## Young's modulus, volume per atom, formation energy and bulk modulus for a set of crystals that contain selenium

For 18 crystals that contain selenium, the Young's modulus, volume per atom, formation energy and bulk modulus were calculated with UPET at the PET-OMat-S+D3(BJ) level and are given in the table.

```json
[
  {"crystal": "InBi2SbTe3Se3 (Cm)", "Young's modulus (GPa)": 45, "volume per atom (Å³)": 29.673, "formation energy (eV/atom)": -0.2892, "bulk modulus (GPa)": 37.20},
  {"crystal": "Bi2Sb2TeSe3S2 (Cm)", "Young's modulus (GPa)": 43, "volume per atom (Å³)": 27.463, "formation energy (eV/atom)": -0.3013, "bulk modulus (GPa)": 32.88},
  {"crystal": "GeSeS (P1)", "Young's modulus (GPa)": 40, "volume per atom (Å³)": 24.538, "formation energy (eV/atom)": -0.3273, "bulk modulus (GPa)": 22.21},
  {"crystal": "Cu2WSe2S2 (P2)", "Young's modulus (GPa)": 52, "volume per atom (Å³)": 21.761, "formation energy (eV/atom)": -0.3408, "bulk modulus (GPa)": 34.29},
  {"crystal": "W2TeSe3 (Pmm2)", "Young's modulus (GPa)": 84, "volume per atom (Å³)": 21.224, "formation energy (eV/atom)": -0.4223, "bulk modulus (GPa)": 53.27},
  {"crystal": "ScSb3Te5Se (Pm)", "Young's modulus (GPa)": 47, "volume per atom (Å³)": 30.266, "formation energy (eV/atom)": -0.4374, "bulk modulus (GPa)": 34.14},
  {"crystal": "Al3GaTe2Se2 (P3m1)", "Young's modulus (GPa)": 41, "volume per atom (Å³)": 27.338, "formation energy (eV/atom)": -0.4469, "bulk modulus (GPa)": 27.48},
  {"crystal": "ScSb3Te2Se4 (R3m)", "Young's modulus (GPa)": 51, "volume per atom (Å³)": 27.422, "formation energy (eV/atom)": -0.5137, "bulk modulus (GPa)": 36.54},
  {"crystal": "In8Se5S3 (Cm)", "Young's modulus (GPa)": 38, "volume per atom (Å³)": 28.318, "formation energy (eV/atom)": -0.5295, "bulk modulus (GPa)": 28.10},
  {"crystal": "GaIn3Se2S2 (Pm)", "Young's modulus (GPa)": 41, "volume per atom (Å³)": 26.475, "formation energy (eV/atom)": -0.5501, "bulk modulus (GPa)": 29.26},
  {"crystal": "ZnCd3Se4 (Pmm2)", "Young's modulus (GPa)": 45, "volume per atom (Å³)": 27.061, "formation energy (eV/atom)": -0.5694, "bulk modulus (GPa)": 52.14},
  {"crystal": "Mg2Cd2HgTe2Se3 (P1)", "Young's modulus (GPa)": 35, "volume per atom (Å³)": 30.134, "formation energy (eV/atom)": -0.6146, "bulk modulus (GPa)": 44.33},
  {"crystal": "Mo4TeSe7 (Cm)", "Young's modulus (GPa)": 82, "volume per atom (Å³)": 20.384, "formation energy (eV/atom)": -0.6263, "bulk modulus (GPa)": 54.50},
  {"crystal": "TiSn3SeS7 (Cm)", "Young's modulus (GPa)": 56, "volume per atom (Å³)": 21.977, "formation energy (eV/atom)": -0.6849, "bulk modulus (GPa)": 38.17},
  {"crystal": "RbKSe3 (Cm)", "Young's modulus (GPa)": 25, "volume per atom (Å³)": 31.251, "formation energy (eV/atom)": -0.8264, "bulk modulus (GPa)": 17.82},
  {"crystal": "ScInSe3 (P3m1)", "Young's modulus (GPa)": 44, "volume per atom (Å³)": 26.135, "formation energy (eV/atom)": -1.0838, "bulk modulus (GPa)": 37.40},
  {"crystal": "ZrTiSe2S2 (P3m1)", "Young's modulus (GPa)": 67, "volume per atom (Å³)": 21.337, "formation energy (eV/atom)": -1.3599, "bulk modulus (GPa)": 40.27},
  {"crystal": "ZrHf3SeS7 (Cm)", "Young's modulus (GPa)": 67, "volume per atom (Å³)": 21.985, "formation energy (eV/atom)": -1.6531, "bulk modulus (GPa)": 39.80}
]
```

RbKSe3 has the largest volume per atom (31.251 Å³) and Mo4TeSe7 the smallest (20.384 Å³). There is a tendency for the volume per atom to be smaller in crystals whose Young's modulus is higher. The trend is broken by ScSb3Te5Se and GeSeS. With 47 GPa, ScSb3Te5Se has a higher Young's modulus than GeSeS with 40 GPa, but the volume per atom of ScSb3Te5Se (30.266 Å³) is larger than that of GeSeS (24.538 Å³). Separating the 4 crystals that contain antimony from the others gives mean volumes per atom of 28.706 Å³ and 24.994 Å³, respectively.